# Crystals that contain chlorine: calculated maximum atomic spin moments

Using VASP at the HSE03 level, we have calculated the maximum atomic spin moments of 7 crystals that contain chlorine. The results are collected in the table below. The calculations employ structures relaxed in advance with PBEsol. The mean atomic mass is not a calculated quantity but follows directly from the chemical formula.

\begin{tabular}{lrrr}
\hline
crystal & structure & mean atomic mass (u) & max. spin moment of an atom (μB) \\
\hline
CuH4Cl2O2 & C2/m & 18.9 & 0.7 \\
Cs2MoCl6 & Fm-3m & 63.8 & 1.8 \\
Cs2ReCl6 & Fm-3m & 73.9 & 2.6 \\
Cs2MnCl6 & Fm-3m & 59.3 & 3.2 \\
FeH4Cl2O2 & C2/m & 18.1 & 3.7 \\
MnCdAg2Cl6 & R3 & 59.6 & 4.5 \\
MnCdAu2Cl6 & R3 & 77.4 & 4.5 \\
\hline
\end{tabular}

The data provide no clear evidence of a correlation between the mean atomic mass and the maximum atomic spin moment.